Comparing point defects in crystals that contain thallium by outward shift of the neighbours, maximum gap near the Fermi level and maximum shift of a host atom

The table below lists the outward shift of the neighbours, maximum gap near the Fermi level and maximum shift of a host atom of 10 point defects in crystals that contain thallium. All values were calculated with PBE in VASP.

\begin{tabular}{lrrrrr}
\hline
crystal & crystal structure & defect & mean outward shift of neighbours (Å) & max. gap near the Fermi level (eV) & max. shift of a host atom (Å) \\
\hline
GaTlSeS & – & Tl-on-Ga antisite, sheet, cell of 36 atoms & 0.53 & 0.52 & 1.504 \\
Y3ZnTlP4 & P-43m & Zn vacancy, cell of 35 atoms & 0.21 & 0.90 & 0.214 \\
NaTlO2 & R-3m & Na vacancy, cell of 27 atoms & 0.12 & 0.69 & 0.129 \\
TlCl & rock salt & Tl vacancy, cell of 31 atoms & 0.10 & 2.55 & 0.099 \\
KTlI2 & P4/mmm & K-on-Tl antisite, cell of 32 atoms & 0.02 & 2.64 & 0.033 \\
Tl2SnAs2S6 & P-3 & S-on-Tl antisite, cell of 33 atoms & -0.05 & 0.30 & 0.379 \\
TlBiF4 & P2\_1 & Tl-on-Bi antisite, cell of 24 atoms & -0.07 & 2.16 & 0.155 \\
ZnGaTlO4 & R3m & Ga-on-Tl antisite, cell of 28 atoms & -0.20 & 0.37 & 0.213 \\
TlBiS2 & R-3m & Bi-on-Tl antisite, cell of 28 atoms & -0.23 & 0.39 & 0.246 \\
Tl3AsSe3 & R3m & As vacancy, cell of 27 atoms & -0.76 & 0.67 & 2.205 \\
\hline
\end{tabular}

Looking at the maximum gap near the Fermi level column, the K-on-Tl antisite in KTlI2 comes out on top with 2.64 eV and the S-on-Tl antisite in Tl2SnAs2S6 at the bottom with 0.30 eV. The maximum gap near the Fermi level mostly runs against the maximum shift of a host atom, so that a larger maximum shift of a host atom tends to come with a smaller maximum gap near the Fermi level. One exception is the As vacancy in Tl3AsSe3 compared with the Ga-on-Tl antisite in ZnGaTlO4: its maximum shift of a host atom is larger, 2.205 Å against 0.213 Å, but its maximum gap near the Fermi level of 0.67 eV is larger than the 0.37 eV of the Ga-on-Tl antisite in ZnGaTlO4. Among the crystals, 3 contain sulfur. Their mean maximum gap near the Fermi level is 0.40 eV, compared with 1.43 eV for the remaining ones.